This table gives the minimum direct gap, mean nearest-neighbour distance and density of 11 crystals of space group C2/m. The values are results of calculations with rVV10 in the unnamed code. The mean atomic mass depends only on the formula. It is therefore not an outcome of the calculations.

```
crystal     mean atomic mass (u)  minimum direct gap (eV)  mean nearest-neighbour distance (Å)  density (g/cm³)
C11F7                      14.73                     2.17                                 1.34            2.011
AgSbCl4                    61.91                     1.48                                 2.71            3.792
SiP                        29.53                     1.08                                 2.29            2.342
As2S3                      49.20                     0.98                                 2.39            3.661
WMoTe3S                   115.77                     0.96                                 2.60            7.839
BiSe2                     122.31                     0.64                                 2.67            6.986
SbSe2                      93.23                     0.58                                 2.59            5.440
GaTe                       98.66                     0.43                                 2.60            5.224
FePS3                      36.60                     0.40                                 2.14            3.097
GeP                        51.80                     0.40                                 2.39            3.903
GeSnSb4Te8                121.37                     0.15                                 3.07            6.051
```

At the top of the range lies GeSnSb4Te8, with a mean nearest-neighbour distance of 3.07 Å. At the bottom lies C11F7, with 1.34 Å. The mean nearest-neighbour distance and the mean atomic mass tend to rise together. Where the mean nearest-neighbour distance is larger, the mean atomic mass is mostly higher too. Compare AgSbCl4 and WMoTe3S. The mean nearest-neighbour distance of AgSbCl4 is larger, at 2.71 Å against 2.60 Å. Yet its mean atomic mass is lower: 61.91 u against 115.77 u. The crystals AgSbCl4 and BiSe2 have almost equal mean nearest-neighbour distance (2.71 Å and 2.67 Å). Yet their mean atomic mass is clearly different (61.91 u and 122.31 u).